Data set: band gaps of crystals that contain barium

What follows is a table of band gaps for 9 crystals that contain barium, computed with GPAW 26.7.0 at the PBE level. The calculations start from crystal structures that had previously been relaxed with r2SCAN. The mean atomic mass in the table is not a result of the calculations but follows directly from the chemical formula.

| crystal | mean atomic mass (u) | band gap (eV) |
|---|---|---|
| Ba2ZrO4 (I4/mmm) | 61 | 3.1 |
| Ba3SrZr2O8 (Amm2) | 58 | 3.2 |
| Ba3SrTi2O8 (Amm2) | 52 | 1.9 |
| BaSrTi2O6 (Fm-3m) | 42 | 1.8 |
| BaTiO3 (P4mm) | 47 | 1.7 |
| Ba2ZrTiO6 (P4/mmm) | 51 | 2.3 |
| BaSrTi2O6 (P4/mmm) | 42 | 1.8 |
| BaSrTi2O6 (I4mm) | 42 | 1.9 |
| Ba3SrHf2O8 (Amm2) | 70 | 3.6 |

Among the crystals listed, the largest band gap belongs to Ba3SrHf2O8 (3.6 eV) and the smallest band gap to BaTiO3 (1.7 eV). Across the table, crystals with a higher mean atomic mass tend to have a larger band gap as well, although the trend is not strict. Set against BaSrTi2O6 (I4mm), BaTiO3 breaks the pattern: with 47 u its mean atomic mass is higher than the 42 u of BaSrTi2O6 (I4mm), but with 1.7 eV its band gap is smaller than the 1.9 eV of BaSrTi2O6 (I4mm). Averaged over the 6 crystals that contain titanium, the band gap is 1.9 eV. For the remaining crystals the mean is 3.3 eV.

These results do not establish that all of the crystals can be made. Some of them exist only on paper.